# Mean nearest-neighbour distance, minimum optical phonon frequency, elastic constant C13 and maximum zone-centre phonon frequency without LO shift of crystals of space group P4mm

For 14 crystals of space group P4mm, the mean nearest-neighbour distance, minimum optical phonon frequency, elastic constant C13 and maximum zone-centre phonon frequency without LO shift below were calculated with PET-MAD-S 1.6 in UPET.

```
crystal,mean nearest-neighbour distance (Å),min. optical phonon at Γ (cm⁻¹),C13 (GPa),"max. phonon at Γ, no LO shift (cm⁻¹)"
Zn3Ag3Au2,2.736,60.2,86,164.44
HfTaZnPt,2.793,78.0,140,185.24
Cu3Ag3Au2,2.676,71.5,93,195.39
PtRhIr2,2.699,83.6,175,212.10
Zr2Ge2PI,2.733,77.2,20,263.32
Zr2Ge2PBr,2.739,110.8,69,269.63
V3InCu3Pd,2.616,106.0,123,280.23
Zr2Ge2PCl,2.702,118.5,72,285.92
V3ZnCu3Pd,2.585,124.2,129,288.90
YVCu2Si4,2.501,133.6,85,356.63
Ti3Nb2Al11,2.761,87.8,70,361.68
AlPd2Ir2As,2.396,52.3,135,424.65
YSc2InN4,2.231,113.8,104,607.75
Ta3WMo4N4,2.182,57.9,140,636.23
```

Mean nearest-neighbour distance and maximum zone-centre phonon frequency without LO shift mostly move in opposite directions here. One exception: Ti3Nb2Al11 has a larger mean nearest-neighbour distance than Cu3Ag3Au2 (2.761 Å against 2.676 Å), while its maximum zone-centre phonon frequency without LO shift is higher (361.68 cm⁻¹ against 195.39 cm⁻¹).